Here we compare 15 crystals that contain nitrogen by their mean nearest-neighbour distance and minimum direct gap. All values come from calculations with rSCAN in VASP.

| crystal | structure | mean nearest-neighbour distance (Å) | minimum direct gap (eV) |
|---|---|---|---|
| ZrSi3Ge2N8 | C2 | 1.7659 | 2.39 |
| YN | P6_3/mmc | 2.3175 | 1.37 |
| ScIn3N4 | P-43m | 2.1262 | 1.45 |
| InB3N4 | P-43m | 1.7081 | 3.87 |
| P3N5 | Imm2 | 1.6562 | 3.94 |
| Si3N4 | P6_3/m | 1.7289 | 5.21 |
| Sc2InN3 | P-3m1 | 2.2623 | 2.48 |
| Ta3SbN4O4 | Cm | 1.9447 | 2.85 |
| AlIn3N4 | P-43m | 2.0058 | 0.91 |
| ScIn2N3 | P3m1 | 2.1302 | 1.03 |
| GaIn2N3 | P3m1 | 2.0475 | 0.27 |
| Li6Br3N | Fm-3m | 2.2206 | 2.83 |
| AlGaIn2N4 | Pm | 1.9624 | 1.07 |
| BN | wurtzite | 1.5587 | 8.99 |
| Ta3NbN4O4 | Cm | 1.9505 | 2.52 |

When we move to crystals whose minimum direct gap is larger, the mean nearest-neighbour distance mostly becomes smaller. Compare Sc2InN3 with AlIn3N4: the minimum direct gap is 2.48 eV for Sc2InN3 and 0.91 eV for AlIn3N4, while the mean nearest-neighbour distance is 2.2623 Å and 2.0058 Å. So the crystal with the larger minimum direct gap here has the larger mean nearest-neighbour distance. Another exception comes from Li6Br3N and AlGaIn2N4. The minimum direct gap of Li6Br3N is larger (2.83 eV versus 1.07 eV), yet Li6Br3N has a larger mean nearest-neighbour distance than AlGaIn2N4, with 2.2206 Å compared with 1.9624 Å. Of all entries, YN has the largest mean nearest-neighbour distance, at 2.3175 Å, and BN the smallest mean nearest-neighbour distance, at 1.5587 Å.